# Fermi velocity and density of crystals that contain copper: calculated values

For 17 crystals that contain copper I computed the Fermi velocity and density with PBE in SIESTA. The table gives the results.

\begin{tabular}{lrrr}
\hline
crystal & structure & mean Fermi velocity (×10⁵ m/s) & density (g/cm³) \\
\hline
CuS & wurtzite & 4.1 & 4.4 \\
Cu3Pt & Fm-3m & 7.7 & 12.3 \\
ZnCu2 & I4/mmm & 11.1 & 8.5 \\
CoCu3 & Cu3Au type & 2.2 & 8.8 \\
Al2CuAg & Heusler & 9.4 & 6.1 \\
Ti2CoCu & P4/mmm & 2.3 & 6.5 \\
LiAl2Cu & P-3m1 & 9.4 & 2.7 \\
InCuPt & half-Heusler & 9.4 & 11.3 \\
CuW & P4/nmm & 4.1 & 14.3 \\
GaCuO2 & P3m1 & 1.4 & 5.4 \\
SrCuO2 & P4/mmm & 6.4 & 5.5 \\
Cu2Ir & CdI2 type & 4.2 & 13.5 \\
Cu2Au & antifluorite & 9.1 & 10.3 \\
CaCuSO & Pmmm & 5.4 & 3.8 \\
MgCuO2 & R-3m & 1.4 & 5.1 \\
Cu3Au & Fm-3m & 11.1 & 11.7 \\
CoCu & WC type & 3.2 & 8.9 \\
\hline
\end{tabular}

CuW has the highest density in the table (14.3 g/cm³), and LiAl2Cu has the lowest density (2.7 g/cm³). Knowing the Fermi velocity of a crystal here says little about its density. The mean density is 5.0 g/cm³ for the 4 crystals that contain oxygen and 9.2 g/cm³ for the remaining ones.